Results for crystals of two elements: bulk modulus and maximum zone-centre phonon frequency without LO shift

For 9 crystals of two elements we calculated bulk modulus and maximum zone-centre phonon frequency without LO shift with r2SCAN, using the unnamed code, and collected the results in the table.

| crystal | structure | bulk modulus (GPa) | max. phonon at Γ, no LO shift (cm⁻¹) |
|---|---|---|---|
| NbN | rock salt | 324 | 385 |
| Al7Pb | P4/mmm | 68 | 316 |
| WN | WC type | 401 | 477 |
| HgTe | zinc blende | 40 | 100 |
| AgPt3 | Cu3Au type | 222 | 198 |
| CdO | wurtzite | 100 | 437 |
| CaHg | CsCl type | 41 | 129 |
| PdSe2 | Pa-3 | 92 | 230 |
| Y2C | R-3m | 66 | 401 |

Of all entries, WN has the highest maximum zone-centre phonon frequency without LO shift (477 cm⁻¹) and HgTe the lowest maximum zone-centre phonon frequency without LO shift (100 cm⁻¹). In most pairs, the crystal with the higher maximum zone-centre phonon frequency without LO shift also has the higher bulk modulus. Compare Y2C with AgPt3. With 401 cm⁻¹, Y2C has a higher maximum zone-centre phonon frequency without LO shift than AgPt3 (198 cm⁻¹), and still its bulk modulus of 66 GPa is lower than that of AgPt3, which is 222 GPa.